Calculations with PET-OMat-S in UPET 0.3.1 gave the mean nearest-neighbour distance, maximum zone-centre phonon frequency without LO shift and formation energy of 9 crystals of space group Pmn2_1. These values are collected in the table. The mean atomic mass was worked out from the formula. The calculations did not produce it.

```
crystal,mean atomic mass (u),mean nearest-neighbour distance (Å),"max. phonon at Γ, no LO shift (cm⁻¹)",formation energy (eV/atom)
ZnGeB2C,34,1.882,1187.96,0.431
Ga2PN,46,2.082,549.12,-0.260
HgGeB2C,61,1.953,989.81,0.521
ZrPdSi2,63,2.589,348.53,-0.633
TiAl2Pt,74,2.693,368.65,-0.709
FeMoAs2,75,2.453,294.17,-0.154
Ta2VN3,76,2.161,679.80,-1.191
TiIrGe2,96,2.551,292.07,-0.420
RuSbAs,99,2.540,265.60,-0.263
```

Where the formation energy is higher, the mean nearest-neighbour distance is mostly smaller. TiIrGe2 is an exception. Its formation energy is higher than that of Ta2VN3, -0.420 eV/atom against -1.191 eV/atom. Yet its mean nearest-neighbour distance is larger, 2.551 Å against 2.161 Å. The mean nearest-neighbour distance is largest for TiAl2Pt and smallest for ZnGeB2C. The values are 2.693 Å and 1.882 Å.